### Sulfur vacancies: maximum shift of a host atom and defect formation energy

The following table gathers 12 sulfur vacancies. For each of them, the maximum shift of a host atom and defect formation energy were obtained by calculation with PBEsol in the unnamed plane-wave code.

```
crystal   crystal structure                                                                  defect  max. shift of a host atom (Å)  defect formation energy (eV)
CdHgS2                  R3m                     S vacancy (next to 1 Cd and 3 Hg), cell of 27 atoms                            0.7                         1.704
Ge2SeS                    –                                      S vacancy, sheet, cell of 35 atoms                            0.6                         2.143
Zn7Te4S3               Imm2                               S vacancy (site 2 of 2), cell of 27 atoms                            0.6                         3.354
Sn2TeS3                R-3m                                             S vacancy, cell of 23 atoms                            0.6                         1.217
ZnCuS2                P-4m2                                             S vacancy, cell of 31 atoms                            0.6                         1.335
Mg2TeS                 P3m1                                             S vacancy, cell of 35 atoms                            0.5                         4.104
SrSnS3                 Pnma                              S vacancy (next to 2 Sn), cell of 39 atoms                            0.5                         1.623
Cd4PbS5                C2/m                     S vacancy (next to 4 Cd and 2 Pb), cell of 29 atoms                            0.3                         2.444
CoNi2S4              spinel                                             S vacancy, cell of 27 atoms                            0.2                         2.249
PtS                P4_2/mmc   S vacancy, −0.75% biaxial strain in the (001) plane, cell of 31 atoms                            0.1                         3.680
Mg2SeS                 C2/m  S vacancy, −2.4% biaxial strain in the (11-20) plane, cell of 71 atoms                            0.1                         4.123
Y2CS                   R-3m                                             S vacancy, cell of 27 atoms                            0.0                         4.401
```

Of all the crystals in the table, the S vacancy in Y2CS has the highest defect formation energy, 4.401 eV, and the S vacancy in Sn2TeS3 the lowest, 1.217 eV. Crystals with a higher defect formation energy tend to have a smaller maximum shift of a host atom, though the rule is not without exceptions.

Exceptions exist, and the S vacancy in Zn7Te4S3 and the S vacancy in SrSnS3 provide one. Although the S vacancy in Zn7Te4S3 has the higher defect formation energy of the two, 3.354 eV against 1.623 eV, its maximum shift of a host atom of 0.6 Å is larger than that of the S vacancy in SrSnS3, 0.5 Å. In defect formation energy, the S vacancy in Mg2TeS and the S vacancy in Mg2SeS are almost alike, at 4.104 eV and 4.123 eV. In maximum shift of a host atom they are not: the S vacancy in Mg2TeS has 0.5 Å, the S vacancy in Mg2SeS has 0.1 Å. The defects are neutral, and their energies are for atoms exchanged with the pure elements.